Calculated values for films with (11-20) faces: mean nearest-neighbour distance, electron affinity and band gap

The table that follows gives calculated values of mean nearest-neighbour distance, electron affinity and band gap for 9 films with (11-20) faces. All calculations were run in Quantum ESPRESSO with PBE.

| crystal | crystal structure | film | mean nearest-neighbour distance (Å) | electron affinity (eV) | band gap (eV) |
|---|---|---|---|---|---|
| Al2PN(11-20) | P3m1 | 3.5 Å | 1.9190 | 3.1 | 2.6 |
| YScInN3(11-20) | P3m1 | 8.4 Å | 2.1912 | 2.8 | 0.8 |
| Cd5Te4S(11-20) | R3m | 6.9 Å | 2.7325 | 3.9 | 1.4 |
| ScGaN2(11-20) | P3m1 | 8.4 Å | 1.9748 | 2.6 | 1.8 |
| YScAlN3(11-20) | P3m1 | 4.8 Å | 2.0535 | 2.8 | 0.7 |
| YSc2AlN4(11-20) | R3m | 4.8 Å | 2.0083 | 2.4 | 1.2 |
| ScAlO3(11-20) | R3c | 10.2 Å | 1.8997 | 2.8 | 3.9 |
| Na3Li3Bi2(11-20) | P-6m2 | 5.2 Å | 2.9254 | 2.6 | 0.4 |
| Al2InP3(11-20) | P3m1 | 6.0 Å | 2.3850 | 4.9 | 0.6 |

At the upper end of the mean nearest-neighbour distance values stands Na3Li3Bi2(11-20) with 2.9254 Å. The lower end is held by ScAlO3(11-20), with 1.8997 Å. Broadly speaking, band gap and mean nearest-neighbour distance move in opposite directions: the crystals whose band gap is larger mostly show a smaller mean nearest-neighbour distance. Counter to this trend, the band gap of Cd5Te4S(11-20) (1.4 eV) is larger than that of YScAlN3(11-20) (0.7 eV), and yet the mean nearest-neighbour distance of Cd5Te4S(11-20) (2.7325 Å) is larger than that of YScAlN3(11-20) (2.0535 Å).